**Work function and density of states near the Fermi level of films that contain aluminium**

Below are work function and density of states near the Fermi level for 7 films that contain aluminium. Every value is a calculated result. The calculations used BEEF-vdW and were run in VASP. The calculations start from structures that had already been relaxed with r2SCAN.

```
crystal           crystal structure    film  work function (eV)  DOS within 0.2 eV of the Fermi level (states/eV per atom)
Ti5AlSb2(101)                I4/mcm   6.9 Å                3.97                                                       1.35
Zr3AlIn2(110)                P4/mmm   6.5 Å                3.98                                                       1.14
Al5Co2NiIr2(110)               P2/m   7.9 Å                4.62                                                       0.60
Al2Pt(311)             antifluorite   7.1 Å                4.66                                                       0.53
Ta2AlC(10-10)              P6_3/mmc  13.3 Å                4.41                                                       0.47
AlWO4(010)                   P2_1/c   9.0 Å                4.99                                                       0.43
LaAlSi2(11-20)                P-3m1  10.4 Å                3.80                                                       0.37
```

For Ti5AlSb2(101), the density of states near the Fermi level is 1.35 states/eV per atom. No other crystal in the table reaches this value. At the other end, LaAlSi2(11-20) has the lowest density of states near the Fermi level, 0.37 states/eV per atom. In this table, the density of states near the Fermi level and the work function show no clear relation.